Table of minimum direct gaps for crystals with the cubic perovskite structure

The values in this table are minimum direct gaps for 11 crystals with the cubic perovskite structure, calculated in GPAW 26.7.0 at the GLLB-SC level. All structures used here come from an earlier relaxation with PBE. The mean atomic mass column comes from the chemical formula alone, not from the calculations.

\begin{tabular}{lrr}
\hline
crystal & minimum direct gap (eV) & mean atomic mass (u) \\
\hline
CsPbI3 & 2.6 & 144.2 \\
CsSnBr3 & 1.4 & 98.3 \\
HfPbO3 & 4.7 & 86.7 \\
CsHgF3 & 4.3 & 78.1 \\
CsSnF3 & 3.6 & 61.7 \\
PbTiO3 & 3.1 & 60.6 \\
SiPbO3 & 4.6 & 56.7 \\
GeSnO3 & 4.4 & 47.9 \\
BaTiO3 & 3.7 & 46.6 \\
CaZrO3 & 6.7 & 35.9 \\
KMgF3 & 12.9 & 24.1 \\
\hline
\end{tabular}

Of all the entries, KMgF3 comes out with the largest minimum direct gap (12.9 eV) and CsSnBr3 with the smallest (1.4 eV). On the whole, the minimum direct gap goes down as the mean atomic mass goes up: where the mean atomic mass is higher, the minimum direct gap is usually smaller. An example that does not fit is HfPbO3 against BaTiO3: 86.7 u against 46.6 u in mean atomic mass, but 4.7 eV against 3.7 eV in minimum direct gap, so the minimum direct gap of HfPbO3 is larger. Among the crystals, 3 contain fluorine. Their average minimum direct gap is 6.9 eV, against 3.9 eV for the rest of the table.